### Volume per atom and maximum zone-centre phonon frequency without LO shift of crystals of space group I4/mmm

Below are 17 crystals of space group I4/mmm. The columns give their volume per atom and maximum zone-centre phonon frequency without LO shift. These values come from PBEsol calculations in the unnamed plane-wave code.

```
crystal   volume per atom (Å³)  max. phonon at Γ, no LO shift (cm⁻¹)
Li4CuF5                  9.187                                 565.8
Hf2WC3                  11.428                                 698.1
Sc3InN4                 11.515                                 522.5
Nb2W2C3                 11.772                                 722.0
V7Mn                    12.501                                 300.1
Co2NiSi6                12.587                                 413.9
LaMo2B2                 15.149                                 486.2
Pt2W                    15.283                                 178.7
WMo8                    15.370                                 259.8
W4Mo3                   15.527                                 264.8
TaW5Mo2                 15.791                                 261.6
TaVGe                   15.847                                 274.5
LaNi2Ge2                16.881                                 243.8
Cu2PbS2                 17.257                                 290.5
LaGa2Pd2                19.155                                 209.9
Th2TeN2                 21.282                                 539.6
Ge2SnSe3                23.227                                 141.6
```

Of all crystals here, Ge2SnSe3 has the largest volume per atom. Its value is 23.227 Å³. The smallest volume per atom is that of Li4CuF5, at 9.187 Å³. The volume per atom mostly falls as the maximum zone-centre phonon frequency without LO shift grows. A few crystals may break this pattern. Th2TeN2 and Pt2W go against this tendency. Th2TeN2 has the higher maximum zone-centre phonon frequency without LO shift, 539.6 cm⁻¹ against 178.7 cm⁻¹. Yet its volume per atom is larger, 21.282 Å³ against 15.283 Å³. 3 crystals contain germanium. Their mean volume per atom is 18.652 Å³. The mean for the others is 14.557 Å³.